The electronic permittivity and Young's modulus of 8 crystals of space group P3m1 that contain nitrogen were computed with PBEsol in the unnamed code. The table collects the results.

| crystal | electronic relative permittivity | Young's modulus (GPa) |
|---|---|---|
| MgGePN | 8.0 | 103.45 |
| ScAl2InN4 | 6.0 | 168.11 |
| ScAlN2 | 5.9 | 170.25 |
| ZrZnN2 | 8.9 | 224.31 |
| ScAl5N6 | 5.1 | 226.56 |
| YAlInN3 | 8.4 | 242.15 |
| YScInN3 | 9.4 | 265.83 |
| GaAlN2 | 5.2 | 283.04 |

In this set, the electronic permittivity does not follow the Young's modulus in any clear way. GaAlN2 has the highest Young's modulus, at 283.04 GPa, and MgGePN the lowest, at 103.45 GPa.